## Calculated transverse speed of sound, volume per atom, Poisson's ratio and bulk modulus for crystals of four elements

UPET calculations at the PET-OMAD-S level provide the transverse speed of sound, volume per atom, Poisson's ratio and bulk modulus listed here for 15 crystals of four elements.

```
crystal	transverse speed of sound (km/s)	volume per atom (Å³)	Poisson's ratio	bulk modulus (GPa)
SnPb4TeSe4 (R3m)	1.70	28.954	0.290	47
Y4MgZnSe8 (F-43m)	2.00	26.755	0.347	56
NaTlSb2Se4 (C2/m)	1.79	26.482	0.280	38
Cd3SnTe2Se2 (C2/m)	1.84	25.504	0.305	53
AlGa2InAs4 (Cm)	2.53	24.075	0.276	61
YNb2V4Sn6 (C222)	3.11	18.968	0.240	123
TiGeSnC (P3m1)	2.23	18.183	0.356	90
Pd8Ge4Sn3Pb (Cm)	1.93	17.534	0.359	121
PdPtSiGe (Pmc2_1)	2.21	15.333	0.348	158
YIn2Cu3O6 (C2/m)	2.30	14.133	0.387	128
ZrHfTi2N2 (Amm2)	3.91	13.682	0.233	188
ZrHf3CN3 (Amm2)	3.62	11.687	0.238	249
YSc2AlN4 (Pmmm)	5.30	11.292	0.219	196
Zr2HfNbN4 (P-6m2)	3.89	11.284	0.261	249
TaNbCN (Cm)	3.82	10.953	0.257	285
```

With 5.30 km/s, YSc2AlN4 has the highest transverse speed of sound listed, while SnPb4TeSe4 has the lowest at 1.70 km/s. Crystals with a higher transverse speed of sound mostly have a higher bulk modulus as well. Compared with PdPtSiGe, AlGa2InAs4 has the higher transverse speed of sound (2.53 km/s against 2.21 km/s), yet its bulk modulus, at 61 GPa against 158 GPa, is lower.